# Data on crystals that contain cobalt: density of states near the Fermi level and net spin moment per atom

The density of states near the Fermi level and net spin moment per atom of the 9 crystals that contain cobalt in the following table are calculated values, obtained with r2SCAN as implemented in VASP 6.6.1. Before these calculations, all structures were relaxed with PBEsol. The mean atomic mass needs no calculation of the crystal and is obtained from the formula alone.

```
crystal,structure,mean atomic mass (u),DOS within 0.2 eV of the Fermi level (states/eV per atom),net moment per atom (μB)
MnCo2Ni5,Cmmm,58,0.8,1.300
CdCoSe2,R3m,82,0.2,0.736
AlFe3Co2,P4/mmm,52,0.7,1.878
CoNiCu,I4mm,60,0.7,0.802
CoRu7,Cmmm,96,1.0,0.988
Co3Pd3PtW,P-4m2,109,0.7,0.480
Co2Cu,I4/mcm,60,0.9,1.236
MnCo2Si,Heusler,50,0.3,1.250
CoNi2Cu2,R3m,61,0.8,0.580
```

There is a general tendency for the net spin moment per atom to be smaller in crystals whose mean atomic mass is higher. CoRu7 and CoNi2Cu2 go against this: CoRu7 has the higher mean atomic mass of the two (96 u against 61 u), yet its net spin moment per atom is larger (0.988 μB against 0.580 μB). Although the mean atomic mass of Co2Cu (60 u) is almost equal to that of CoNi2Cu2 (61 u), their net spin moments per atom differ markedly, at 1.236 μB and 0.580 μB. Among the entries, AlFe3Co2 has the largest net spin moment per atom at 1.878 μB, while Co3Pd3PtW has the smallest, at 0.480 μB.